Crystals that contain germanium compared by extinction coefficient at 589 nm, extinction coefficient at 193 nm, refractive index at 589 nm and minimum direct gap

Below are 9 crystals that contain germanium with their extinction coefficient at 589 nm, extinction coefficient at 193 nm, refractive index at 589 nm and minimum direct gap, all calculated with rev-vdW-DF2 using VASP 6.6.1.

| crystal | structure | extinction coefficient at 589 nm | extinction coefficient at 193 nm | refractive index at 589 nm | minimum direct gap (eV) |
|---|---|---|---|---|---|
| GeH4 | P2_12_12_1 | 0.0 | 0.30 | 1.7 | 5.61 |
| Ge3SnO6 | R3 | 0.0 | 0.80 | 2.3 | 3.18 |
| GePb5O8 | P-1 | 0.0 | 1.46 | 3.2 | 2.19 |
| Mg2ZnGe3O6 | Pm | 0.7 | 1.42 | 2.8 | 1.72 |
| GeH4 | C2/c | 0.1 | 1.03 | 2.4 | 1.60 |
| PdGeS3 | C2/m | 0.9 | 1.87 | 3.9 | 1.30 |
| Sc2Ge2O5 | P-3m1 | 0.4 | 1.97 | 2.9 | 1.04 |
| PdGeO3 | C2/m | 0.2 | 0.97 | 2.5 | 0.85 |
| In2Ge2O5 | P-3m1 | 0.7 | 1.43 | 3.2 | 0.43 |

The highest extinction coefficient at 193 nm belongs to Sc2Ge2O5, at 1.97, and the lowest extinction coefficient at 193 nm to GeH4 (P2_12_12_1), at 0.30. Crystals with a higher extinction coefficient at 193 nm mostly have a higher refractive index at 589 nm. An exception: Sc2Ge2O5 has a higher extinction coefficient at 193 nm than GePb5O8 (1.97 against 1.46), and still its refractive index at 589 nm of 2.9 is lower than that of GePb5O8, 3.2.